## Effective electron mass and minimum direct gap for a set of crystals of space group Fd-3m that contain oxygen

The following 8 crystals of space group Fd-3m that contain oxygen are listed with their effective electron mass and minimum direct gap, as calculated with PBE in the program CP2K 2026.2. All structures used here had previously been relaxed with PBEsol.

```
crystal   electron mass (mₑ)  minimum direct gap (eV)
Cd2Sb2O7                 0.2                     0.54
Ta2Hg2O7                 0.2                     1.28
Ta2Cd2O7                 0.3                     2.65
Nb2Cd2O7                 0.3                     2.48
V2Cd2O7                  0.7                     1.78
La2Hf2O7                 0.7                     4.60
La2Ti2O7                 0.9                     2.87
La2Zr2O7                 0.9                     3.97
```

The largest minimum direct gap in the table belongs to La2Hf2O7 (4.60 eV), the smallest to Cd2Sb2O7 (0.54 eV). On the whole, the minimum direct gap and the effective electron mass rise together: where the minimum direct gap is larger, the effective electron mass is mostly larger too.

One counterexample is Ta2Cd2O7, whose minimum direct gap of 2.65 eV is larger than that of V2Cd2O7 (1.78 eV), although its effective electron mass, 0.3 mₑ, is smaller than the 0.7 mₑ of V2Cd2O7. Grouping the table shows a mean minimum direct gap of 3.81 eV among the 3 crystals that contain lanthanum and of 1.75 eV among the remainder.